A comparison of longitudinal speed of sound, density and elastic constant C13 in crystals of four elements

This table reports calculated longitudinal speed of sound, density and elastic constant C13 for 9 crystals of four elements. All values come from MACE-MPA-0+D3(BJ) calculations performed in MACE 0.3.16.

\begin{tabular}{lrrr}
\hline
crystal & longitudinal speed of sound (km/s) & density (g/cm³) & C13 (GPa) \\
\hline
Al2GaInP4 (P-4m2) & 6.4 & 3.49 & 74 \\
Cs2ScCoBr6 (P-3m1) & 2.3 & 4.41 & 7 \\
Zn4Si3GeAs8 (P-4) & 4.9 & 4.85 & 64 \\
TiZn2GeO6 (R3) & 6.5 & 5.60 & 99 \\
InSiCN (P3m1) & 7.0 & 5.62 & 88 \\
Ti2SnPbO6 (P4/mmm) & 6.7 & 7.05 & 131 \\
ZrHfGe2O8 (I-4) & 7.0 & 7.12 & 141 \\
ZrPbBi2O6 (R3) & 3.4 & 8.43 & 50 \\
InAgPt3O8 (R3m) & 4.2 & 9.28 & 81 \\
\hline
\end{tabular}

On the whole, a higher longitudinal speed of sound is accompanied by a higher elastic constant C13. InSiCN and Ti2SnPbO6 go against this tendency. InSiCN has the higher longitudinal speed of sound of the two (7.0 km/s against 6.7 km/s). Yet its elastic constant C13 is lower: 88 GPa against 131 GPa.

The 5 crystals that contain oxygen have a mean elastic constant C13 of 100 GPa, compared with 58 GPa for the remaining ones. The elastic constant C13 ranges from 7 GPa for Cs2ScCoBr6 to 141 GPa for ZrHfGe2O8.